## Calculated maximum shift of a host atom, outward shift of the neighbours and defect formation energy of phosphorus vacancies

Using VASP 6.6.1 with PBE, we calculated the maximum shift of a host atom, outward shift of the neighbours and defect formation energy of 7 phosphorus vacancies. The table summarizes the values.

```
crystal,crystal structure,defect,max. shift of a host atom (Å),mean outward shift of neighbours (Å),defect formation energy (eV)
Al5As3P2,R3m,"P vacancy (site 1 of 2), cell of 39 atoms",0.51,-0.155,3.95
Al3GaAsP3,Pmm2,"P vacancy (site 3 of 3), cell of 31 atoms",0.21,-0.150,3.85
NbPO5,P4/nmm,"P vacancy, cell of 27 atoms",0.32,-0.143,15.53
AlGa3AsP3,R3m,"P vacancy (site 2 of 3), cell of 31 atoms",0.28,-0.104,3.04
ScP,rock salt,"P vacancy, cell of 31 atoms",0.08,0.077,-0.23
Cs4PBr,R-3m,"P vacancy, cell of 23 atoms",0.26,0.230,1.41
Ca3PI3,Pm-3m,"P vacancy, cell of 27 atoms",0.29,0.292,3.13
```

The maximum shift of a host atom ranges from 0.08 Å for the P vacancy in ScP to 0.51 Å for the P vacancy in Al5As3P2. The maximum shift of a host atom and the defect formation energy mostly move in the same direction. A crystal with a larger maximum shift of a host atom usually also has a higher defect formation energy. Comparing the P vacancy in AlGa3AsP3 with the P vacancy in Al3GaAsP3 shows an exception. The maximum shift of a host atom of the P vacancy in AlGa3AsP3 is larger (0.28 Å against 0.21 Å), while its defect formation energy is lower (3.04 eV against 3.85 eV). Defect energies are for neutral defects, with atoms exchanged with the pure elements.